The 9 point defects in crystals that contain tungsten in the table below were treated with PBEsol in VASP, and their calculated distance to the site's neighbours, density of states near the Fermi level and change in volume per atom are listed.

| crystal | crystal structure | defect | mean distance to neighbours (Å) | DOS within 0.4 eV of the Fermi level (states/eV per atom) | change in volume (%) |
|---|---|---|---|---|---|
| Ti2Al9W | P4/mmm | Si-doped, cell of 24 atoms | 2.783 | 0.6 | -0.781 |
| TiRh2W | P4/mmm | 25% Mo | 2.738 | 0.9 | -0.297 |
| ReW | Cmmm | 25% Mn | 2.675 | 0.8 | -2.914 |
| Mg2WB6 | P6/mmm | Pb-doped, cell of 36 atoms | 2.654 | 0.2 | 3.696 |
| TaW3Si8 | P4/mmm | Mo-doped, cell of 24 atoms | 2.630 | 0.2 | -0.050 |
| W2C | P-31m | F-doped, cell of 27 atoms | 2.371 | 0.5 | 1.635 |
| NbW2CN2 | P-6m2 | Cl-doped, cell of 24 atoms | 2.328 | 0.3 | 3.492 |
| HfTiW2O8 | Cmmm | F-doped, cell of 24 atoms | 2.301 | 0.4 | 1.159 |
| RuWO4 | Cmmm | 12.5% P | 2.237 | 0.4 | 9.715 |

Crystals with a larger distance to the site's neighbours generally have a smaller change in volume per atom. This tendency is not without exceptions. Pb-doped Mg2WB6 has a larger distance to the site's neighbours than F-doped HfTiW2O8 (2.654 Å against 2.301 Å), yet its change in volume per atom is larger (3.696 % against 1.159 %). The largest distance to the site's neighbours in the table is that of Si-doped Ti2Al9W (2.783 Å), and the smallest is that of RuWO4 with 12.5% P (2.237 Å).